Point defects in crystals that contain silicon: outward shift of the neighbours, maximum shift of a host atom and defect formation energy

Here are 10 point defects in crystals that contain silicon together with their outward shift of the neighbours, maximum shift of a host atom and defect formation energy. These values are calculated, not measured: the method is LDA, and the program is GPAW.

| crystal | crystal structure | defect | mean outward shift of neighbours (Å) | max. shift of a host atom (Å) | defect formation energy (eV) |
|---|---|---|---|---|---|
| Si2GeSn | P-4m2 | Sn-on-Si antisite, +2.4% biaxial strain in the (001) plane, cell of 32 atoms | 0.16 | 0.160 | -0.070 |
| Si3Ge2C | I-4m2 | Ge vacancy, cell of 29 atoms | -0.38 | 0.554 | 0.235 |
| NiSi2 | fluorite | Ni vacancy, cell of 23 atoms | -0.09 | 0.091 | 1.135 |
| RuSi | P2_13 | Ru vacancy, cell of 31 atoms | -0.07 | 0.163 | 1.483 |
| Ta2Si | I4/mcm | Ta vacancy, cell of 23 atoms | -0.02 | 0.174 | 2.285 |
| SiGe3Se4S4 | P1 | Ge vacancy (site 2 of 3), cell of 35 atoms | -0.55 | 1.948 | 2.779 |
| SiGe | Cm | Ge vacancy (site 6 of 6), cell of 35 atoms | -0.32 | 0.453 | 2.947 |
| Si2Ge | P3m1 | Si vacancy (site 5 of 8), cell of 47 atoms | -0.53 | 1.756 | 2.971 |
| Si9Ge | R3m | Si vacancy (site 1 of 9), cell of 29 atoms | -0.35 | 0.626 | 3.501 |
| Si2GeN4 | Pm | N vacancy (site 2 of 8), cell of 27 atoms | -0.11 | 0.290 | 5.608 |

Comparing the columns, crystals with a larger outward shift of the neighbours mostly have a smaller maximum shift of a host atom. Compare the Ta vacancy in Ta2Si and the Ni vacancy in NiSi2. The Ta vacancy in Ta2Si has the larger outward shift of the neighbours, -0.02 Å against -0.09 Å. But its maximum shift of a host atom, 0.174 Å, is larger than the 0.091 Å of the Ni vacancy in NiSi2. Reading down the maximum shift of a host atom column, the Ge vacancy in SiGe3Se4S4 has the largest value at 1.948 Å, and the Ni vacancy in NiSi2 has the smallest at 0.091 Å. If we pick out the 7 crystals that contain germanium, their mean maximum shift of a host atom is 0.827 Å, compared with 0.143 Å for the remaining ones. These are neutral defects, and the energies count atoms as exchanged with the pure elements.